### Table of substitution energy and distance to the site's neighbours for point defects in crystals that contain molybdenum

Calculated values of substitution energy and distance to the site's neighbours are tabulated for 11 point defects in crystals that contain molybdenum. The method is MACE-MPA-0+D3(BJ) and the program MACE.

\begin{tabular}{lrrrr}
\hline
crystal & crystal structure & defect & substitution energy (eV) & mean distance to neighbours (Å) \\
\hline
Mo4Se5S3 & P3m1 & N-doped, cell of 36 atoms & 2.20 & 2.0359 \\
WMoS4 & R3m & P-doped, cell of 24 atoms & 1.53 & 2.4008 \\
MoS2 & – & Re-doped, sheet, cell of 36 atoms & 1.20 & 2.3970 \\
MoSeS & P-6m2 & P-doped, cell of 36 atoms & 1.12 & 2.4085 \\
W3MoTe4Se4 & P3m1 & P-doped, cell of 36 atoms & 0.97 & 2.4105 \\
WMoSe4 & P-3m1 & Br-doped, cell of 36 atoms & 0.56 & 2.5987 \\
Mo2TeSe2S & P3m1 & Sb-doped, cell of 36 atoms & 0.53 & 2.7655 \\
Mo2Se3S & P3m1 & Cl-doped, cell of 24 atoms & 0.41 & 2.5296 \\
MoTeS & P6\_3mc & W-doped, cell of 24 atoms & 0.31 & 2.5714 \\
WMoSeS3 & P3m1 & Ta-doped, cell of 36 atoms & -0.67 & 2.5028 \\
MoSe2 & P6\_3/mmc & Zr-doped, cell of 24 atoms & -0.90 & 2.6315 \\
\hline
\end{tabular}

- Crystals with a larger distance to the site's neighbours mostly have a lower substitution energy.
- Br-doped WMoSe4 and Ta-doped WMoSeS3 go against this: Br-doped WMoSe4 has the larger distance to the site's neighbours (2.5987 Å against 2.5028 Å), yet its substitution energy is higher (0.56 eV against -0.67 eV).
- The extremes of substitution energy are N-doped Mo4Se5S3 with 2.20 eV and Zr-doped MoSe2 with -0.90 eV.